# Calculated band gap and formation energy of crystals of space group Cm that contain oxygen

The following values of band gap and formation energy were obtained from PBE+D3(BJ) calculations in CP2K for 8 crystals of space group Cm that contain oxygen. The mean atomic mass is not a result of the calculations, but follows directly from the formula.

```
crystal    band gap (eV)  formation energy (eV/atom)  mean atomic mass (u)
Bi4TeSe4O          0.237                       −0.44                 129.5
Sb4TeSe4O          0.000                       −0.30                  94.7
As4TeSe4O          0.000                       −0.18                  75.9
ZnSn7O8            0.720                       −1.22                  64.0
AlGaIn2O6          1.579                       −1.89                  42.2
Ga3InO6            1.328                       −1.70                  42.0
MgZn3CdO5          0.717                       −1.54                  41.3
AlGa3O6            2.511                       −2.14                  33.2
```

Separating the 3 crystals that contain gallium from the rest gives a mean band gap of 1.806 eV for the former and 0.335 eV for the latter. The table shows a tendency for the formation energy to be lower in crystals whose band gap is larger. One exception concerns ZnSn7O8 and MgZn3CdO5. The band gap is larger for ZnSn7O8 (0.720 eV) than for MgZn3CdO5 (0.717 eV), while the formation energy of ZnSn7O8, at −1.22 eV/atom, is higher than that of MgZn3CdO5, at −1.54 eV/atom.